The following values of band gap and electron affinity were obtained by calculation for 11 films with (11-20) faces. All calculations used WC as implemented in GPAW. Structural relaxation had been carried out earlier with PBE, not with the method of these calculations.

| crystal | crystal structure | film | band gap (eV) | electron affinity (eV) |
|---|---|---|---|---|
| In2CS(11-20) | R3m | 11.5 Å | 0.3 | 4.446 |
| GaInAsN(11-20) | R3m | 7.6 Å | 0.5 | 4.510 |
| GeSn2Te2Se(11-20) | P3m1 | 6.5 Å | 0.6 | 4.045 |
| InBBiAs(11-20) | R3m | 4.1 Å | 0.8 | 3.852 |
| GaInBiAs(11-20) | R3m | 4.5 Å | 1.0 | 3.755 |
| Al2InSb2As(11-20) | P3m1 | 4.4 Å | 1.5 | 3.754 |
| Cd2SeS(11-20) | R3m | 6.4 Å | 1.5 | 4.253 |
| CsRbH2(11-20) | R-3m | 11.0 Å | 2.0 | 0.984 |
| KBiS2(11-20) | R-3m | 4.2 Å | 2.2 | 2.203 |
| ZnTe(11-20) | wurtzite | 4.4 Å | 2.7 | 2.988 |
| Li2HfF6(11-20) | P-31m | 7.5 Å | 4.1 | 3.274 |

Among these crystals the band gap is largest for Li2HfF6(11-20) (4.1 eV) and smallest for In2CS(11-20) (0.3 eV). In general, the band gap is smaller where the electron affinity is larger.

Li2HfF6(11-20) and CsRbH2(11-20) do not follow the tendency. The electron affinity is 3.274 eV for Li2HfF6(11-20) and 0.984 eV for CsRbH2(11-20), so larger for Li2HfF6(11-20), while the band gap of Li2HfF6(11-20) (4.1 eV) is larger than that of CsRbH2(11-20) (2.0 eV). For the 5 entries that contain indium, the mean band gap comes to 0.8 eV. The rest of the table averages 2.2 eV.